For 6 crystals with the rock-salt structure that contain fluorine, the lattice parameter a, maximum zone-centre phonon frequency without LO shift and band gap were calculated with PBE in VASP 6.6.1. The results follow.

| crystal | a (Å) | max. phonon at Γ, no LO shift (cm⁻¹) | band gap (eV) |
|---|---|---|---|
| CsF | 6.117 | 103 | 5.3 |
| RbF | 5.741 | 136 | 5.5 |
| AgF | 5.014 | 163 | 0.0 |
| KF | 5.421 | 167 | 5.9 |
| NaF | 4.697 | 229 | 6.1 |
| LiF | 4.059 | 279 | 8.9 |

The band gap ranges from 0.0 eV for AgF to 8.9 eV for LiF. A higher maximum zone-centre phonon frequency without LO shift generally goes with a larger band gap.

The trend does not hold for AgF against CsF. Although AgF has a higher maximum zone-centre phonon frequency without LO shift, 163 cm⁻¹ compared with 103 cm⁻¹, its band gap of 0.0 eV is smaller than the 5.3 eV of CsF. Replacing one element by the next member of its group lowers the band gap at each step: LiF 8.9 eV, NaF 6.1 eV, KF 5.9 eV, RbF 5.5 eV, CsF 5.3 eV.